## Calculated elastic constant C13, density and shear modulus of crystals of space group P4/mmm

The elastic constant C13, density and shear modulus below were calculated for 6 crystals of space group P4/mmm with SevenNet-l3i5, using SevenNet 0.13.0. Mean atomic masses are fixed by the formulas and need no calculation.

```
crystal	C13 (GPa)	mean atomic mass (u)	density (g/cm³)	shear modulus (GPa)
Sr2NbSbO6	55.45	48.6	5.6	56.85
CrAl5CuW	116.61	54.3	6.3	37.58
NbGaPb2O6	101.23	67.3	8.5	76.82
Co2Ni5Pt	210.54	75.8	11.0	96.23
ScAlSb2	23.96	78.9	5.2	16.39
TaPbNO2	107.09	86.8	10.6	101.80
```

Of all entries, Co2Ni5Pt has the highest elastic constant C13 (210.54 GPa) and ScAlSb2 the lowest (23.96 GPa). A higher elastic constant C13 tends to go with a higher density. Against this tendency, the elastic constant C13 of CrAl5CuW exceeds that of NbGaPb2O6 (116.61 GPa against 101.23 GPa), while its density is lower: 6.3 g/cm³ against 8.5 g/cm³.